# Table of band gaps for crystals of space group Pa-3

Listed below are 9 crystals of space group Pa-3 with their band gaps, calculated in VASP 6.6.1 at the r2SCAN level. The crystal structures were relaxed beforehand with PBE. Unlike the other columns, the mean atomic mass comes directly from the formula.

| crystal | mean atomic mass (u) | band gap (eV) |
|---|---|---|
| GaHO2 | 25.68 | 3.00 |
| GeO2 | 34.88 | 1.30 |
| RuS2 | 55.06 | 0.76 |
| GaP | 50.35 | 0.47 |
| RuSe2 | 86.34 | 0.39 |
| SnS2 | 60.94 | 0.00 |
| IrSe2 | 116.72 | 0.00 |
| CoSe2 | 72.29 | 0.00 |
| RhSe2 | 86.95 | 0.00 |

Splitting the table gives 4 crystals that contain selenium, with a mean band gap of 0.10 eV. The other crystals average 1.11 eV. The band gap and the mean atomic mass tend to move in opposite directions: where the band gap is larger, the mean atomic mass is mostly lower. RuSe2 and SnS2 depart from this tendency. The band gap of RuSe2 is larger (0.39 eV against 0.00 eV), but its mean atomic mass is higher (86.34 u against 60.94 u).